## Calculated densities for crystals of space group P3m1

The 16 crystals of space group P3m1 in the table come with their densities. These are PBE+D3(BJ) results from VASP. The mean atomic mass follows directly from each formula.

| crystal | density (g/cm³) | mean atomic mass (u) |
|---|---|---|
| Bi5SbTe6 | 8.053 | 161.0 |
| NbBiBr | 8.736 | 127.3 |
| Pt3Se5S | 9.675 | 112.5 |
| Hf2TeSe2S | 7.614 | 112.4 |
| BiAsPI | 6.971 | 110.4 |
| Re2Se3S | 9.650 | 106.9 |
| AgAuCl2 | 6.674 | 93.9 |
| Re2W2SeS7 | 8.291 | 87.0 |
| Re2Sn2SeS7 | 6.324 | 76.1 |
| VW3SeS7 | 7.163 | 75.5 |
| ReMo3Se3S5 | 6.636 | 72.6 |
| Al3B5Sb8 | 5.612 | 69.3 |
| ZrSnS4 | 4.186 | 56.4 |
| ZrTiS4 | 3.631 | 44.6 |
| MgSnN2 | 5.046 | 42.8 |
| In2B2PN3 | 5.129 | 40.5 |

In this table, density and mean atomic mass tend to rise together. Re2Se3S and Bi5SbTe6 go against this tendency. Re2Se3S has the higher density (9.650 g/cm³ against 8.053 g/cm³), but its mean atomic mass is lower (106.9 u against 161.0 u). Why is Bi5SbTe6 less dense than Re2Se3S when its atoms are heavier? Its atoms take up more room. The volume per atom is 33.2 Å³ for Bi5SbTe6 and 18.4 Å³ for Re2Se3S. Since density is mass over volume per atom, that is the full explanation.